# Crystals that contain cobalt: band gap on the k-point mesh and volume per atom

For 19 crystals that contain cobalt, the table gives the band gap on the k-point mesh and volume per atom as calculated with PBE+U using VASP. Gaps under 0.1 eV are given as zero.

```
crystal                gap on the k-point mesh (eV)  volume per atom (Å³)
BaCrCoF7 (C2/c)                                 2.8                 14.32
Ba3GaCoO6 (R-3c)                                2.7                 14.75
SrCoGeO4 (Pnma)                                 2.4                 14.52
Na3Li2CoF8 (R-3m)                               1.9                 12.76
Y3CoO6 (Cmc2_1)                                 1.7                 13.48
Y2Al2Co2O9 (Pbam)                               1.6                 12.32
GaCoAg2F7 (Imma)                                1.5                 13.92
Sr4Er2Co6O13 (Fmmm)                             1.5                 13.74
FeCoP2O8 (P2_1/m)                               1.3                 11.84
Fe3CoP4O16 (Pm)                                 1.2                 11.88
CoBiO3 (Pnma)                                   1.0                 12.07
TbCo7O12 (Im-3)                                 0.8                  9.20
La3CoPbO8 (Cmcm)                                0.2                 15.83
Gd2CoNi2Si6 (P2/m)                              0.0                 16.20
Tl2CoO4 (Cmcm)                                  0.0                 14.70
CoAg2PdF7 (Imma)                                0.0                 14.44
GdCoNi8Si2 (I4_1/amd)                           0.0                 12.26
Gd13Mg7Co4 (R3m)                                0.0                 26.16
SmEuZn2Co5 (R-3m)                               0.0                 15.67
```

No clear link between the band gap on the k-point mesh and the volume per atom appears in these data. Averaged over the 3 crystals that contain gadolinium, the band gap on the k-point mesh is 0.0 eV, against 1.3 eV for the rest.